Listed here are 14 elemental crystals together with their density and volume per atom, each calculated with BLYP in VASP.

| crystal | structure | density (g/cm³) | volume per atom (Å³) |
|---|---|---|---|
| Ir | fcc | 21.08 | 15.14 |
| Sc | bcc | 2.96 | 25.26 |
| As | hcp | 5.78 | 21.53 |
| V | hcp | 5.91 | 14.31 |
| Rb | fcc | 1.47 | 96.39 |
| Sn | fcc | 6.38 | 30.88 |
| V | Pm-3n | 5.98 | 14.14 |
| Y | P6/mmm | 4.42 | 33.42 |
| Ta | fcc | 15.42 | 19.49 |
| Au | I4_1/amd | 15.26 | 21.43 |
| Cr | hcp | 7.01 | 12.32 |
| K | fcc | 0.85 | 76.26 |
| Sn | C2/m | 6.38 | 30.89 |
| Cs | hcp | 1.78 | 124.22 |

- The volume per atom and the density tend to move in opposite directions: where the volume per atom is larger, the density is mostly lower.
- The tendency does not hold for Au and V (Pm-3n). Although the volume per atom of Au is larger (21.43 Å³, compared with 14.14 Å³), its density of 15.26 g/cm³ is higher than the 5.98 g/cm³ of V (Pm-3n).
- That Au is denser than V (Pm-3n) while occupying more volume per atom is due to the mass of its atoms: they average 197.0 u, compared with 50.9 u in V (Pm-3n).
- Of the crystals in the table, Ir has the highest density (21.08 g/cm³) and K the lowest (0.85 g/cm³).